**Surface energy and mean nearest-neighbour distance for a set of films with (001) faces**

Below are surface energy and mean nearest-neighbour distance for 7 films with (001) faces, as obtained from calculations with PET-OMAD-S in UPET 0.3.1.

\begin{tabular}{lrrrr}
\hline
crystal & crystal structure & film & surface energy (J/m²) & mean nearest-neighbour distance (Å) \\
\hline
Pt(001) & fcc & 11.9 Å & 2.1 & 2.73 \\
ZrSi2(001) & Cmcm & 3.7 Å & 1.7 & 2.49 \\
NiGe(001) & Pnma & 8.6 Å & 1.5 & 2.33 \\
Ag(001) & fcc & 14.2 Å & 1.2 & 2.85 \\
InAu3(001) & Pmmn & 10.2 Å & 0.6 & 2.79 \\
ScSb(001) & rock salt & 5.9 Å & 0.6 & 2.89 \\
WPbO4(001) & I4\_1/a & 12.3 Å & 0.3 & 1.92 \\
\hline
\end{tabular}

The surface energy ranges from 0.3 J/m² for WPbO4(001) to 2.1 J/m² for Pt(001). Surface energy and mean nearest-neighbour distance show no consistent connection in these data.